### Calculated net spin moments per atom of crystals of three elements

Table 1 gives calculated values of net spin moments per atom for 16 crystals of three elements. The calculations used PBEsol and were run in GPAW 26.7.0. Unlike the other columns, the mean atomic mass comes from the formula alone.

| crystal | structure | mean atomic mass (u) | net moment per atom (μB) |
|---|---|---|---|
| Fe6SnBi | P-6m2 | 83 | 1.79 |
| FeCo2Pd | P2_1/m | 70 | 1.57 |
| SrMn2Sb2 | P-3m1 | 88 | 1.27 |
| Ga2Fe6C | P4/mmm | 54 | 1.13 |
| TiFe3O6 | R3 | 31 | 1.00 |
| MnCuO2 | C2/m | 38 | 1.00 |
| Cs2CrCl4 | I4/mmm | 66 | 0.57 |
| MnAlSi | P4/nmm | 37 | 0.53 |
| AlCoCu | Fmmm | 50 | 0.37 |
| Ga2Fe3Mo3 | R-3m | 74 | 0.33 |
| Cr2CuS4 | C2/m | 42 | 0.29 |
| Na2NiO2 | P-3m1 | 27 | 0.25 |
| CaRh2O6 | P-31m | 38 | 0.22 |
| VGeO4 | P-42_1m | 31 | 0.17 |
| RbFeF4 | P4/mmm | 36 | 0.00 |
| CaMnO3 | R-3 | 29 | 0.00 |

Crystals that contain iron number 6 in this table. Their mean net spin moment per atom is 0.97 μB, compared with 0.47 μB for the others. In most cases, a larger net spin moment per atom goes with a higher mean atomic mass. One exception concerns TiFe3O6 and Cr2CuS4. Of the two, TiFe3O6 has the larger net spin moment per atom, at 1.00 μB compared with 0.29 μB. Its mean atomic mass of 31 u is nevertheless lower than the 42 u found for Cr2CuS4. The tendency also fails for MnCuO2 and Ga2Fe3Mo3. Of the two, MnCuO2 has the larger net spin moment per atom, at 1.00 μB, while Ga2Fe3Mo3 has 0.33 μB. The mean atomic mass of MnCuO2, at 38 u, is lower than that of Ga2Fe3Mo3, at 74 u.